With PBEsol in VASP, the surface energy and minimum direct gap were calculated for 13 films that contain cadmium. The table collects the results.

```
crystal            crystal structure    film  surface energy (J/m²)  minimum direct gap (eV)
Cd2SeS(10-10)                 P6_3mc  11.0 Å                   0.42                    0.867
Cd3Hg2Se5(100)                 I-4m2   6.5 Å                   0.30                    1.006
Zn4CdTeSe4(010)                 Imm2   8.2 Å                   0.36                    1.108
MgCd2HgSe4(010)                   Cm   8.6 Å                   0.33                    1.395
ZnCd4Se2S3(100)                 Imm2   6.2 Å                   0.41                    1.747
MgCd2Te2Se(010)                   Cm   9.0 Å                   0.31                    1.784
CdSnSb2(11-20)                   R3m   4.6 Å                   0.35                    0.801
MgZnCdO3(100)                   Imm2   5.0 Å                   1.11                    1.153
Be3CdSeS3(11-20)                 R3m   5.4 Å                   0.37                    1.711
Be4CdSe5(100)                  I-4m2   3.7 Å                   0.41                    2.146
Mg2Cd2HgS5(11-20)                R3m   6.1 Å                   0.49                    1.895
MgCdSe2(110)                   I-42d  10.6 Å                   0.42                    1.925
Cd2AsBr(11-20)                  P3m1   4.4 Å                   0.15                    2.185
```

No clear connection between surface energy and minimum direct gap can be seen in these data.